Density of states near the Fermi level and change in volume per atom for a set of point defects in crystals that contain tungsten

The table below lists the density of states near the Fermi level and change in volume per atom of 6 point defects in crystals that contain tungsten, as calculated with HSEsol in the unnamed plane-wave code.

```
crystal,crystal structure,defect,DOS within 0.4 eV of the Fermi level (states/eV per atom),change in volume (%)
NbWSi2C4,P3m1,"B-doped, cell of 32 atoms",0.24,0.88
WSi2,I4/mmm,"Mg-doped, cell of 48 atoms",0.17,0.77
WN,WC type,"H-doped, cell of 36 atoms",0.37,-0.35
Ta15W,Pm-3m,"V-doped, cell of 32 atoms",1.02,-0.85
Al2WMo5,P-4m2,"Mn-doped, cell of 32 atoms",0.38,-1.12
Rh2WO6,P4_2/mnm,"Cr-doped, cell of 36 atoms",0.03,-1.66
```

For this set of crystals, knowing the change in volume per atom gives little indication of the density of states near the Fermi level. Among the crystals listed, B-doped NbWSi2C4 has the largest change in volume per atom, at 0.88 %, and Cr-doped Rh2WO6 the smallest, at -1.66 %.